The table below lists the surface energy and mean nearest-neighbour distance of 12 films that contain indium, calculated with PET-OMat-S in UPET 0.3.1.

```
crystal             crystal structure   film  surface energy (J/m²)  mean nearest-neighbour distance (Å)
SrGa2In2(010)                    Imm2  4.9 Å                   0.48                                 2.86
LiInCdNi(110)                   F-43m  4.5 Å                   0.77                                 2.67
InP(10-10)                   wurtzite  3.6 Å                   0.42                                 2.52
AlIn2SbP2(100)                   Imm2  8.4 Å                   0.49                                 2.52
Ga3In2As4P(100)                 I-4m2  8.2 Å                   0.52                                 2.51
Al2In3As2P3(11-20)                R3m  8.3 Å                   0.56                                 2.48
InCuSe2(110)                    I-42d  8.2 Å                   0.32                                 2.44
Ga2InAsP2(100)                   Imm2  8.1 Å                   0.57                                 2.42
AlIn2P2N(11-20)                  P3m1  5.8 Å                   0.72                                 2.25
ScInN2(10-10)                    R-3m  3.8 Å                   1.50                                 2.14
Ga5InN6(10-10)                   P31m  9.7 Å                   1.56                                 1.93
InAlN2(11-20)                    P3m1  6.6 Å                   1.35                                 1.91
```

At the two ends of the range in mean nearest-neighbour distance are InAlN2(11-20), with 1.91 Å, and SrGa2In2(010), with 2.86 Å. In general, the mean nearest-neighbour distance is smaller where the surface energy is higher, with some exceptions. One departure from the trend concerns LiInCdNi(110) and InCuSe2(110). With a surface energy of 0.77 J/m², LiInCdNi(110) lies above InCuSe2(110) at 0.32 J/m², but its mean nearest-neighbour distance, 2.67 Å, is larger than that of InCuSe2(110), 2.44 Å.